The mean nearest-neighbour distance and minimum direct gap of 6 sheets that contain sulfur were determined by TPSS calculations in VASP and are presented below.

```
crystal,mean nearest-neighbour distance (Å),minimum direct gap (eV)
MoSeS,2.459,1.637
WSeS,2.458,1.782
GaInS2,2.453,2.130
Ge2Bi2S5,2.733,0.889
Sb2S3,2.721,1.051
Ge2Sb2S5,2.692,0.748
```

The minimum direct gap ranges from 0.748 eV for Ge2Sb2S5 to 2.130 eV for GaInS2. The data indicate an inverse tendency: where the mean nearest-neighbour distance is larger, the minimum direct gap is mostly smaller. This tendency is not without exceptions. Although Ge2Bi2S5 has the larger mean nearest-neighbour distance (2.733 Å against 2.692 Å for Ge2Sb2S5), its minimum direct gap of 0.889 eV is larger than that of Ge2Sb2S5, 0.748 eV.